# Calculated band gap and mean nearest-neighbour distance of crystals of space group I4mm

Listed in the table are the band gap and mean nearest-neighbour distance of 6 crystals of space group I4mm, computed with PBE using the CP2K code. The mean atomic mass, by contrast, is not a result of the calculations. It can be found from the formula.

| crystal | band gap (eV) | mean nearest-neighbour distance (Å) | mean atomic mass (u) |
|---|---|---|---|
| NiIrRuSi6 | 0.000 | 2.410 | 58 |
| TaSbSe5 | 0.000 | 2.512 | 100 |
| NaIrSi3 | 0.000 | 2.533 | 60 |
| ZrMoO5 | 0.775 | 1.879 | 38 |
| YAlInN3 | 0.802 | 2.104 | 45 |
| Sr3TiSnO7 | 1.833 | 2.152 | 45 |

If you sort the table by band gap, you will find that a larger band gap generally means a lower mean atomic mass. One exception is worth pointing out: Sr3TiSnO7 has a larger band gap than ZrMoO5 (1.833 eV against 0.775 eV), but its mean atomic mass is higher, 45 u compared with 38 u.

Not every crystal in this list is necessarily one that can be made. Calculations of this kind cannot settle that question, and some of the crystals exist only on paper.